For a first look at films with (110) faces, the table shows the electron affinity, band gap and surface energy of 9 of them, as calculated with PBEsol in GPAW.

| crystal | crystal structure | film | electron affinity (eV) | band gap (eV) | surface energy (J/m²) |
|---|---|---|---|---|---|
| SrSe(110) | rock salt | 6.6 Å | 2.7 | 1.122 | 0.8 |
| MgZnO2(110) | P4/mmm | 4.2 Å | 3.4 | 1.253 | 0.9 |
| HfSnS4(110) | Imma | 10.2 Å | 5.1 | 1.130 | 0.4 |
| CdCN2(110) | I-42d | 6.9 Å | 3.5 | 2.521 | 0.3 |
| MgCdTe2(110) | I-42d | 4.6 Å | 3.3 | 2.388 | 0.3 |
| KInS2(110) | I-42d | 5.1 Å | 2.4 | 2.787 | 0.2 |
| K4NiPtH4(110) | P4/mmm | 5.7 Å | 1.8 | 0.390 | 0.2 |
| BeSe(110) | zinc blende | 9.1 Å | 3.9 | 2.042 | 0.6 |
| HfTiSe4(110) | I4_1/amd | 12.5 Å | 5.2 | 0.762 | 0.2 |

Knowing the electron affinity of a crystal here does not tell you much about its surface energy. The largest electron affinity belongs to HfTiSe4(110) (5.2 eV), and the smallest to K4NiPtH4(110) (1.8 eV).